### Table of volume per atom and lattice parameter c for crystals of space group Pca2_1

Calculated values (PET-OMat-S, UPET 0.3.1) of the volume per atom and lattice parameter c for 9 crystals of space group Pca2_1 follow. The mean atomic mass is not a calculated result. It follows from the formula.

| crystal | mean atomic mass (u) | volume per atom (Å³) | c (Å) |
|---|---|---|---|
| TiS2 | 37 | 17.591 | 5.91 |
| ZrO2 | 41 | 11.597 | 5.13 |
| ZrS2 | 52 | 20.317 | 6.20 |
| ZnSnN2 | 53 | 14.090 | 5.56 |
| NiAsP | 55 | 14.822 | 5.62 |
| Al2SbAs | 63 | 26.641 | 6.91 |
| HfO2 | 70 | 11.248 | 5.08 |
| ZrSe2 | 83 | 23.593 | 6.52 |
| NiBiP | 100 | 18.523 | 6.20 |

The largest volume per atom in the table belongs to Al2SbAs (26.641 Å³), the smallest to HfO2 (11.248 Å³). On the whole, sorting by lattice parameter c also sorts by volume per atom, with some departures. Volume per atom grows steadily down the group: ZrO2 11.597 Å³, ZrS2 20.317 Å³, ZrSe2 23.593 Å³.